Data brief on crystals of space group Cm: Debye temperature and formation energy

The table lists 12 crystals of space group Cm with their Debye temperature and formation energy. I calculated all values with MACE-MPA-0 in MACE.

| crystal | elastic Debye temperature (K) | formation energy (eV/atom) |
|---|---|---|
| Hf2Si2SO7 | 441.55 | -2.95 |
| Zn3CdO4 | 330.24 | -1.44 |
| MgZnSe2 | 249.99 | -0.98 |
| AlGa2InSe6 | 215.86 | -0.57 |
| Al5As4P | 386.43 | -0.51 |
| Al2Ga2InAsP4 | 383.48 | -0.44 |
| Al3In2As3P2 | 321.79 | -0.41 |
| AlGa3InAs4N | 294.71 | -0.28 |
| FeCoPd2 | 334.66 | 0.00 |
| Si5Ge2C3 | 539.91 | 0.11 |
| Si2Ge2SnPb | 215.70 | 0.18 |
| SiGe4Sn3C2 | 274.29 | 0.43 |

In this table, the formation energy and the Debye temperature show no clear relation. The highest formation energy in the table belongs to SiGe4Sn3C2, at 0.43 eV/atom, and the lowest to Hf2Si2SO7, at -2.95 eV/atom. For the 3 entries that contain germanium, the mean formation energy comes to 0.24 eV/atom. For the others it is -0.84 eV/atom.